**Calculated densities of crystals that contain titanium**

Calculations with r2SCAN in the unnamed code were carried out for 13 crystals that contain titanium, and the resulting densities are tabulated below. Unlike the other columns, the mean atomic mass is obtained from the formula alone and was not calculated.

| crystal | structure | density (g/cm³) | mean atomic mass (u) |
|---|---|---|---|
| TiAl3 | P1 | 3.5 | 32.20 |
| TiSi3 | Cu3Au type | 4.0 | 33.03 |
| TiH | zinc blende | 4.0 | 24.44 |
| TiO2 | Pbcn | 4.3 | 26.62 |
| TiO2 | P2_1/c | 4.6 | 26.62 |
| Ti6O | P-31m | 4.7 | 43.31 |
| Ti3SnO8 | Cmmm | 5.0 | 32.53 |
| Ti2O | P6_3/mmc | 5.1 | 37.24 |
| SrTiO3 | I4/mcm | 5.1 | 36.70 |
| TiTeSe | P3m1 | 5.4 | 84.81 |
| TiO | WC type | 5.5 | 31.93 |
| Ti3In | Cu3Au type | 6.0 | 64.61 |
| TiPt8 | I4/mmm | 19.6 | 178.72 |

The highest density in the table is found for TiPt8, at 19.6 g/cm³, and the lowest density for TiAl3, at 3.5 g/cm³. The density and the mean atomic mass are seen to rise together in most cases, so that crystals with a higher density tend to show a higher mean atomic mass. If TiO is compared with Ti6O, the tendency is seen to be reversed. The density of TiO (5.5 g/cm³) is higher than that of Ti6O (4.7 g/cm³), whereas its mean atomic mass (31.93 u) is lower than that of Ti6O (43.31 u). Although the atoms of Ti6O are heavier, Ti6O is the less dense of the two. This is explained by the volume per atom: 15.2 Å³ for Ti6O against 9.6 Å³ for TiO. Since density is mean atomic mass divided by volume per atom, the larger volume more than makes up for the heavier atoms. Another case of this kind is found when TiO2 (Pbcn) is compared with TiAl3. The higher density belongs to TiO2 (Pbcn) (4.3 g/cm³ versus 3.5 g/cm³), but a mean atomic mass of 26.62 u is obtained for it, which is lower than the 32.20 u of TiAl3. That TiAl3 is less dense than TiO2 (Pbcn) follows from the volumes per atom, 15.5 Å³ and 10.2 Å³. The larger volume of TiAl3 outweighs the effect of its heavier atoms.